This brief collects calculated values of volume per atom and minimum direct gap for 7 crystals that contain nitrogen. All calculations were done with rMS-RPBEl in VASP.

```
crystal,structure,volume per atom (Å³),minimum direct gap (eV)
AlGa4P4N,R3m,18.5,0.5
GaN,zinc blende,11.5,1.7
InBN2,P3m1,10.7,0.8
AlN,wurtzite,10.6,4.4
ScBN2,P3m1,10.5,2.4
GaBN2,P3m1,8.7,3.4
AlBN2,P3m1,8.4,5.2
```

As a rule, the volume per atom is smaller where the minimum direct gap is larger, though the trend is not strict. One exception is GaN. Its minimum direct gap of 1.7 eV is larger than the 0.8 eV of InBN2, but its volume per atom, 11.5 Å³, is larger than that of InBN2, 10.7 Å³. At 18.5 Å³, the volume per atom of AlGa4P4N is the largest in the set. At the other end is AlBN2, with 8.4 Å³.